### Calculated Debye temperature, Young's modulus and minimum optical phonon frequency of crystals that contain arsenic

The Debye temperature, Young's modulus and minimum optical phonon frequency of 10 crystals that contain arsenic were obtained from SevenNet-l3i5 calculations performed with SevenNet and are collected in the table.

\begin{tabular}{lrrr}
\hline
crystal & elastic Debye temperature (K) & Young's modulus (GPa) & min. optical phonon at Γ (cm⁻¹) \\
\hline
Li6BiAsO8 (P2) & 489.9 & 121.32 & 101.59 \\
Sr2NiCuAs2 (P-6m2) & 272.0 & 75.96 & 64.51 \\
Ga2InAs2N (P3m1) & 179.7 & 33.52 & 32.05 \\
Al6As5P (P3m1) & 361.3 & 84.48 & 43.45 \\
GaCo2As (P2\_1) & 315.2 & 113.45 & 104.10 \\
Ga4Sb2AsP (Pm) & 254.9 & 67.05 & 57.80 \\
Al2B2SbAs3 (Cm) & 332.6 & 83.43 & 66.78 \\
Sc2ZrAs2S2 (Pmmm) & 370.7 & 108.46 & 49.49 \\
CoNiSbAs (P3m1) & 266.4 & 90.06 & 91.09 \\
AlGa2Sb2As (P3m1) & 223.8 & 52.00 & 42.53 \\
\hline
\end{tabular}

The extremes of the minimum optical phonon frequency are given by GaCo2As with 104.10 cm⁻¹ at the upper end and by Ga2InAs2N with 32.05 cm⁻¹ at the lower end. A tendency is observed for the Young's modulus to be higher where the minimum optical phonon frequency is higher. Not every pair fits. For Al2B2SbAs3 the minimum optical phonon frequency is 66.78 cm⁻¹ and the Young's modulus is 83.43 GPa. For Sc2ZrAs2S2 they are 49.49 cm⁻¹ and 108.46 GPa. The Young's modulus of Al2B2SbAs3 is lower, although its minimum optical phonon frequency is higher.